This section collects energy above the bulk and mean nearest-neighbour distance for 16 sheets that contain tellurium. The values are results of PET-OMAD-S+D3(BJ) calculations carried out with UPET 0.3.1.

| crystal | form | energy above the bulk (J/m²) | mean nearest-neighbour distance (Å) |
|---|---|---|---|
| BiAsTe2Se | single layer | 0.76 | 2.8706 |
| Mo5Te3Se7 | single layer | 0.89 | 2.5436 |
| Bi2Te3 | single layer | 0.71 | 3.0530 |
| Sb2Te3 | 3 layers | 0.82 | 2.9955 |
| Bi4Te3S3 | single layer | 0.59 | 2.8237 |
| BiSb5Te6Se3 | single layer | 0.71 | 2.9477 |
| BiSb3Te2Se4 | 2 layers | 0.72 | 2.8282 |
| In2TeSe | single layer | 0.49 | 2.7151 |
| BiSbTe3 | 3 layers | 0.76 | 3.0216 |
| Sb2TeSe2 | single layer | 0.72 | 2.8737 |
| WTeS | 3 layers | 0.96 | 2.5039 |
| BiSb5Te9 | 2 layers | 0.80 | 2.9944 |
| WTeSe | 3 layers | 1.07 | 2.5820 |
| BiSbTeSe2 | single layer | 0.69 | 2.8495 |
| Al2TeSe | 2 layers | 0.41 | 2.5316 |
| Mo2TeS3 | 2 layers | 0.94 | 2.4322 |

The highest energy above the bulk in the table belongs to WTeSe, at 1.07 J/m², and the lowest to Al2TeSe, at 0.41 J/m². The energy above the bulk does not follow the mean nearest-neighbour distance in any evident way for this set of crystals. Although Mo5Te3Se7 and Al2TeSe are very close in mean nearest-neighbour distance, at 2.5436 Å and 2.5316 Å, their values of the energy above the bulk, 0.89 J/m² and 0.41 J/m², are clearly apart.